## Formation energy and shear modulus for a set of crystals that contain nitrogen

The table lists the formation energy and shear modulus of 6 crystals that contain nitrogen. All values were calculated with MACE-MPA-0 in MACE.

| crystal | formation energy (eV/atom) | shear modulus (GPa) |
|---|---|---|
| ZrTi7N8 (P2/m) | -1.7483 | 151 |
| Hf5WN6 (P4/mmm) | -1.5240 | 115 |
| Ta5Cr5N12 (P321) | -0.7778 | 67 |
| AlGaPN (Pmn2_1) | -0.4889 | 43 |
| Zn2Co6BN (P4/mmm) | -0.0569 | 85 |
| Cu6PdRhN2 (P4/mmm) | 0.2097 | 57 |

Where the shear modulus is higher, the formation energy is usually lower. An exception is Zn2Co6BN. Its shear modulus is higher than that of Ta5Cr5N12 (85 GPa against 67 GPa), but its formation energy is higher: -0.0569 eV/atom against -0.7778 eV/atom. At 0.2097 eV/atom, the formation energy of Cu6PdRhN2 is the highest in the set. The formation energy of ZrTi7N8 is the lowest, at -1.7483 eV/atom.